# Computed Debye temperature and Young's modulus of crystals of space group I-4m2

The Debye temperature and Young's modulus shown here for 10 crystals of space group I-4m2 come from PET-OMat-S calculations run in UPET 0.3.1.

```
crystal,elastic Debye temperature (K),Young's modulus (GPa)
Be2Cd3TeS4,230.82,46.6
SrAlGa3,224.76,46.8
Zn2Cd3TeS4,229.88,51.8
MgZn2Se3,260.92,59.8
Ge2SnPb2C,202.06,60.7
PdPtGe,233.68,107.7
LaMnRuSi2,410.54,172.7
AlGa2In2N5,523.80,208.1
HfNiRuSi2,409.52,212.8
Ga3B2N5,800.60,348.4
```

Young's modulus and Debye temperature tend to rise together here: a higher Debye temperature mostly comes with a higher Young's modulus. Compared with Ge2SnPb2C, Be2Cd3TeS4 has the higher Debye temperature (230.82 K against 202.06 K), yet its Young's modulus, at 46.6 GPa against 60.7 GPa, is lower. Debye temperature averages 516.39 K among the 3 crystals that contain gallium and 282.49 K among the others. With 800.60 K, Ga3B2N5 has the highest Debye temperature listed, while Ge2SnPb2C has the lowest at 202.06 K.